# Calculated distance to the site's neighbours and maximum atomic spin moment of cadmium-doped crystals

For 19 cadmium-doped crystals, the distance to the site's neighbours and maximum atomic spin moment given below were obtained from PBEsol calculations carried out in VASP 6.6.1.

| crystal | crystal structure | defect | mean distance to neighbours (Å) | max. spin moment of an atom (μB) |
|---|---|---|---|---|
| Al2SiO5 | Pnma | Cd-doped, cell of 32 atoms | 2.0863 | 0.17 |
| AlCuO2 | P6_3/mmc | Cd-doped, cell of 32 atoms | 2.1120 | 0.17 |
| LaAlO3 | R-3c | Cd-doped, cell of 40 atoms | 2.1351 | 0.11 |
| AlN | wurtzite | Cd-doped, cell of 36 atoms | 2.1642 | 0.12 |
| GaAl3N4 | Cm | Cd-doped, cell of 32 atoms | 2.1704 | 0.18 |
| KNiF3 | cubic perovskite | Cd-doped, cell of 30 atoms | 2.1952 | 1.61 |
| AlGaInN3 | Imm2 | Cd-doped, cell of 30 atoms | 2.1969 | 0.14 |
| Li2CoNiO4 | Imma | Cd-doped, cell of 32 atoms | 2.2057 | 0.58 |
| Al3InO6 | R3 | Cd-doped, cell of 40 atoms | 2.2068 | 0.09 |
| Al2GaInO6 | R3 | Cd-doped, cell of 40 atoms | 2.2331 | 0.11 |
| ScInN2 | P3m1 | Cd-doped, −1% biaxial strain in the (0001) plane, cell of 36 atoms | 2.2353 | 0.22 |
| ScAlN2 | Cm | Cd-doped, +1.5% biaxial strain in the (10-10) plane, cell of 36 atoms | 2.2621 | 0.15 |
| AlGaIn2O6 | P-6m2 | Cd-doped, cell of 30 atoms | 2.2657 | 0.09 |
| AlInO3 | R32 | Cd-doped, cell of 40 atoms | 2.2676 | 0.09 |
| AlIn3O6 | R3 | Cd-doped, cell of 40 atoms | 2.2919 | 0.10 |
| NaLiTaNbO6 | R3 | Cd-doped, cell of 40 atoms | 2.3206 | 0.15 |
| Na2SO4 | Fddd | Cd-doped, cell of 28 atoms | 2.5998 | 0.36 |
| GaFe3 | P6_3/mmc | Cd-doped, cell of 24 atoms | 2.6271 | 2.21 |
| Al5CoW2 | P4/mmm | Cd-doped, cell of 32 atoms | 2.8249 | 1.33 |

No clear relation between maximum atomic spin moment and distance to the site's neighbours is apparent in this table. The mean maximum atomic spin moment is 0.22 μB for the 13 crystals that contain aluminium and 0.85 μB for all other crystals in the table.